The table brings together 13 crystals that contain sulfur and their minimum direct gap, effective electron mass and volume per atom, every figure the result of a calculation with PBEsol, run in VASP.

<table>
<tr><th>crystal</th><th>minimum direct gap (eV)</th><th>electron mass (mₑ)</th><th>volume per atom (Å³)</th></tr>
<tr><td>Mg5Se4S (I-4m2)</td><td>2.6</td><td>0.20</td><td>25.38</td></tr>
<tr><td>Li2GeS3 (Cmc2_1)</td><td>2.6</td><td>0.66</td><td>20.07</td></tr>
<tr><td>Rb2S (antifluorite)</td><td>2.4</td><td>0.33</td><td>37.73</td></tr>
<tr><td>Mg2SeS (P4/mmm)</td><td>2.2</td><td>0.31</td><td>18.81</td></tr>
<tr><td>Na6SeS2 (I4/mmm)</td><td>2.2</td><td>0.26</td><td>23.93</td></tr>
<tr><td>Mg4SnSe3S2 (R-3m)</td><td>1.6</td><td>0.31</td><td>20.35</td></tr>
<tr><td>PbS (P6_3/mmc)</td><td>1.3</td><td>0.26</td><td>31.42</td></tr>
<tr><td>Zn4GeS6 (Cc)</td><td>1.3</td><td>0.27</td><td>19.75</td></tr>
<tr><td>Na6InAuS4 (R-3)</td><td>1.0</td><td>0.82</td><td>24.63</td></tr>
<tr><td>Li2Nb2S3O3 (R3)</td><td>1.0</td><td>0.74</td><td>14.61</td></tr>
<tr><td>TiPbSO2 (Pmm2)</td><td>0.9</td><td>0.17</td><td>15.92</td></tr>
<tr><td>MgHgS2 (R3m)</td><td>0.7</td><td>0.10</td><td>23.95</td></tr>
<tr><td>Cd5HgSe3S3 (Cm)</td><td>0.4</td><td>0.06</td><td>26.60</td></tr>
</table>

As far as this table goes, the effective electron mass and the volume per atom seem to be unrelated. For volume per atom, Rb2S sits at the upper end of the table with 37.73 Å³ and Li2Nb2S3O3 at the lower end with 14.61 Å³.